Each row is one of 10 crystals of space group Pnma, with its calculated density, volume per atom and formation energy. The method was r2SCAN, and the program was the unnamed code.

| crystal | density (g/cm³) | volume per atom (Å³) | formation energy (eV/atom) |
|---|---|---|---|
| Ru2Si | 9.814 | 12.98 | -0.403 |
| BaCaPb4 | 8.207 | 33.93 | -0.510 |
| MgNi2P | 5.714 | 12.54 | -0.576 |
| RhSi | 7.967 | 13.65 | -0.847 |
| ThP2 | 7.380 | 22.05 | -1.243 |
| Ca3GeS | 2.692 | 27.75 | -1.339 |
| SrZnO2 | 5.586 | 13.75 | -2.323 |
| HfSO5 | 4.351 | 15.84 | -2.428 |
| VO2 | 4.353 | 10.55 | -2.571 |
| V2GeO4F2 | 4.521 | 11.29 | -2.573 |

- Crystals with a higher density tend to have a higher formation energy.
- V2GeO4F2 breaks the tendency. With 4.521 g/cm³, its density is higher than the 2.692 g/cm³ of Ca3GeS. Its formation energy of -2.573 eV/atom is lower than the -1.339 eV/atom of Ca3GeS.
- No crystal in the table exceeds Ru2Si in formation energy, at -0.403 eV/atom. None falls below V2GeO4F2, at -2.573 eV/atom.